**Calculated effective electron mass, electronic permittivity, Debye temperature and volume per atom of crystals of space group P3m1**

Below are the effective electron mass, electronic permittivity, Debye temperature and volume per atom of 10 crystals of space group P3m1. They come from PBEsol calculations in VASP.

| crystal | electron mass (mₑ) | electronic relative permittivity | elastic Debye temperature (K) | volume per atom (Å³) |
|---|---|---|---|---|
| Al2GaN3 | 0.28 | 4.982 | 776.43 | 10.77 |
| YGaInN3 | 0.15 | 9.787 | 445.08 | 12.09 |
| NaLi5P2 | 0.34 | 6.920 | 549.16 | 15.85 |
| CsTiTlF6 | 7.04 | 2.733 | 156.30 | 17.73 |
| MgZnS2 | 0.20 | 5.044 | 334.86 | 20.87 |
| MgBeSe2 | 0.21 | 5.529 | 300.09 | 21.33 |
| Zn3CdSeS3 | 0.13 | 6.459 | 283.72 | 21.34 |
| Mg3CdSeS3 | 0.21 | 4.746 | 271.35 | 23.94 |
| Mg4TeS3 | 0.24 | 4.638 | 272.51 | 24.88 |
| Ca2SbCl | 0.34 | 5.667 | 185.23 | 33.11 |

The highest Debye temperature in the table belongs to Al2GaN3 (776.43 K). The lowest Debye temperature belongs to CsTiTlF6 (156.30 K). Crystals with a higher Debye temperature tend to have a smaller volume per atom. An exception is Zn3CdSeS3. Its Debye temperature of 283.72 K is higher than the 156.30 K of CsTiTlF6. Its volume per atom of 21.34 Å³ is larger than the 17.73 Å³ of CsTiTlF6.